For 7 crystals that contain selenium, we calculated minimum direct gaps with mBJ in VASP. The results are in the table. Geometries were taken from an earlier relaxation with r2SCAN. Mean atomic masses come from the formulas, not from the calculations.

```
crystal        structure  mean atomic mass (u)  minimum direct gap (eV)
Pb2SeS              R-3m                   131                     1.07
Pb8TeSe7            C2/m                   146                     0.89
ZnCu2GeSe4         I-42m                    73                     0.47
LuTlSe2             R-3m                   134                     2.85
Pb5Se4S             Immm                   138                     1.01
Zn3Se2S           Cmc2_1                    64                     3.16
In2CuAgTe2Se2         C2                   102                     0.62
```

In this set, the mean atomic mass does not follow the minimum direct gap in any clear way.